## Crystals of space group R3: minimum direct gaps

We calculated the minimum direct gaps of 12 crystals of space group R3 with PBE, using GPAW 26.7.0. The results are collected in the table. All calculations started from structures that had been relaxed with LDA. Unlike the other columns, the mean atomic mass followed directly from the formula.

| crystal | minimum direct gap (eV) | mean atomic mass (u) |
|---|---|---|
| Sc2TiGeO6 | 1.753 | 31 |
| Al2GaInS6 | 2.000 | 43 |
| AlIn3O6 | 2.114 | 47 |
| Zn2GeSnO6 | 2.156 | 42 |
| Zr3Si3N8 | 2.525 | 34 |
| Hf3Si3N8 | 2.842 | 52 |
| Li2NbSbO6 | 3.214 | 32 |
| Si3Ge3N8 | 3.390 | 30 |
| Mg2TiGeO6 | 3.476 | 27 |
| Sc3GaO6 | 4.562 | 30 |
| Li7TaO6 | 4.837 | 23 |
| Al3GaO6 | 5.227 | 25 |

Of the crystals in the table, Al3GaO6 had the largest minimum direct gap (5.227 eV) and Sc2TiGeO6 the smallest minimum direct gap (1.753 eV). As a tendency, a larger minimum direct gap went with a lower mean atomic mass in this table. The trend did not hold for Hf3Si3N8 and Sc2TiGeO6: Hf3Si3N8 had the larger minimum direct gap (2.842 eV, against 1.753 eV for Sc2TiGeO6), but its mean atomic mass, 52 u, was higher than that of Sc2TiGeO6, 31 u.